Computed volumes per atom for crystals that contain barium

The table below collects the volumes per atom for 12 crystals that contain barium, computed with PBE in VASP 6.6.1. One column doesn't come from the calculations at all. The mean atomic mass follows directly from each formula.

\begin{tabular}{lrr}
\hline
crystal & volume per atom (Å³) & mean atomic mass (u) \\
\hline
BaBe5H10 (Pm) & 9.2 & 12.0 \\
BaZrO3 (Immm) & 17.2 & 55.3 \\
BaAg2F6 (P1) & 18.4 & 51.9 \\
Ba2ZrO3 (P6/mmm) & 19.8 & 69.0 \\
BaCaP3 (P6\_3/mmc) & 24.1 & 54.1 \\
BaAl2Os (R-3m) & 24.8 & 95.4 \\
BaTa2Tl3 (P6/mmm) & 26.8 & 185.4 \\
BaZrO3 (P4/mmm) & 29.1 & 55.3 \\
BaS (rock salt) & 33.6 & 84.7 \\
Ba3Ta (Cu3Au type) & 40.3 & 148.2 \\
Ba3Hf (P6\_3/mmc) & 44.7 & 147.6 \\
Rb3Ba (I4/mmm) & 83.8 & 98.4 \\
\hline
\end{tabular}

As a rough rule in this table, a higher mean atomic mass goes along with a larger volume per atom, with some exceptions. One exception is BaTa2Tl3 against Rb3Ba: BaTa2Tl3 has the higher mean atomic mass (185.4 u against 98.4 u), yet its volume per atom is smaller, 26.8 Å³ against 83.8 Å³. Of all the crystals here, Rb3Ba gives the largest volume per atom, 83.8 Å³, and BaBe5H10 the smallest volume per atom, 9.2 Å³.